This table covers 14 point defects in crystals that contain aluminium. For each crystal it gives maximum gap near the Fermi level and maximum atomic spin moment. The values come from AM05 calculations run in SIESTA. PBEsol was used for an earlier relaxation of the crystal structures.

```
crystal    crystal structure                                                                     defect  max. gap near the Fermi level (eV)  max. spin moment of an atom (μB)
La2AlFeO6               C2/m                                                                    16.7% N                                 0.3                              2.91
Al2SiO5                 Pnma                                 Al vacancy (4-fold site), cell of 31 atoms                                 4.7                              0.77
ScAlO3                   R32                                                 Ti-doped, cell of 40 atoms                                 3.4                              0.69
InAlN2                  P3m1     Al vacancy, +1.6% biaxial strain in the (0001) plane, cell of 35 atoms                                 0.8                              0.58
ScZnAlO4                 R3m         Cu-doped, −3% biaxial strain in the (0001) plane, cell of 28 atoms                                 2.5                              0.55
AlGa2InO6                 R3                                 Ga vacancy (site 1 of 2), cell of 39 atoms                                 2.6                              0.41
AlN              zinc blende                                                  C-doped, cell of 54 atoms                                 2.3                              0.41
GaAl3N4                 P3m1          C-doped, +3% biaxial strain in the (0001) plane, cell of 32 atoms                                 2.7                              0.36
GaAlN2                    Cm  H interstitial, −1% biaxial strain in the (11-20) plane, cell of 33 atoms                                 2.3                              0.34
Al4SnO8                 C2/m                                                                   8.33% Pb                                 1.7                              0.25
ScAl2N3               P6_3mc                                                 Hg-doped, cell of 36 atoms                                 2.7                              0.24
Al4InSb5                 R3m                                 Al vacancy (site 3 of 4), cell of 29 atoms                                 0.5                              0.17
AlGaO3                     –                                          Zn-doped, sheet, cell of 35 atoms                                 2.3                              0.14
K2AlF5                P4/mmm                                                K vacancy, cell of 31 atoms                                 7.0                              0.06
```

For La2AlFeO6 with 16.7% N, the maximum atomic spin moment is 2.91 μB. No other crystal in the table reaches this value. At the other end, the K vacancy in K2AlF5 has the smallest maximum atomic spin moment, 0.06 μB. Knowing the maximum gap near the Fermi level of a crystal in this table says little about its maximum atomic spin moment.